## Band gap and density of crystals that contain bromine

For this part of the report we calculated the band gap and density of 10 crystals that contain bromine using rSCAN in VASP, and the results are collected in the table. Unlike the other columns, the mean atomic mass is taken from the formula and not from the calculations.

| crystal | structure | band gap (eV) | mean atomic mass (u) | density (g/cm³) |
|---|---|---|---|---|
| ScNbBr2N2 | P-6m2 | 0.0 | 54.28 | 4.8 |
| Sc2PBr | P4/mmm | 0.0 | 50.20 | 4.5 |
| CsSnIBr2 | P4/mmm | 0.5 | 107.67 | 4.2 |
| CsSnI2Br | P4/mmm | 0.5 | 117.06 | 4.2 |
| CsSnBr3 | cubic perovskite | 0.7 | 98.27 | 4.1 |
| RbCdBr3 | cubic perovskite | 1.4 | 87.52 | 4.3 |
| K2PtBr6 | P4/mnc | 1.6 | 83.63 | 4.5 |
| Cs2SnBr3Cl3 | Fmm2 | 2.2 | 81.18 | 3.9 |
| Li6Br3N | Fm-3m | 2.7 | 29.54 | 2.7 |
| Cs2NaYBr6 | Fm-3m | 4.7 | 85.71 | 3.9 |

When we compare the band gap with the density, we see that a larger band gap usually comes with a lower density. One case that goes against this is K2PtBr6 compared with CsSnIBr2. With a band gap of 1.6 eV against 0.5 eV, K2PtBr6 has the larger band gap, but its density of 4.5 g/cm³ is higher than the 4.2 g/cm³ of CsSnIBr2.